## Calculated elastic constant C44 and elastic constant C13 for crystals of space group P4/mmm

Here are 11 crystals of space group P4/mmm, each with its elastic constant C44 and elastic constant C13. None of these numbers is measured. They come from MACE-MPA-0 calculations that I ran in MACE 0.3.16.

| crystal | C44 (GPa) | C13 (GPa) |
|---|---|---|
| VAl | 112.52 | 114 |
| Fe6CoNi5 | 110.32 | 133 |
| TiRu2Mo | 107.75 | 211 |
| HfRu2Ge | 90.09 | 150 |
| HfCrN2 | 70.90 | 112 |
| SrCaSn2O6 | 70.74 | 77 |
| Ba4Zr5PbO15 | 70.49 | 85 |
| SrAl2PbO6 | 68.16 | 91 |
| Ti2CuRu | 63.85 | 114 |
| Ba2TaNbO6 | 61.32 | 93 |
| Y3Zn2Ag | 40.85 | 44 |

I see a general tendency for the elastic constant C13 to be higher when the elastic constant C44 is higher. It is a tendency, not a law. The tendency does not hold for SrCaSn2O6 compared with Ti2CuRu. Although the elastic constant C44 of SrCaSn2O6 is higher (70.74 GPa against 63.85 GPa), its elastic constant C13, 77 GPa, is lower than the 114 GPa of Ti2CuRu. If I sort the table by elastic constant C13, TiRu2Mo comes out on top at 211 GPa and Y3Zn2Ag at the bottom at 44 GPa.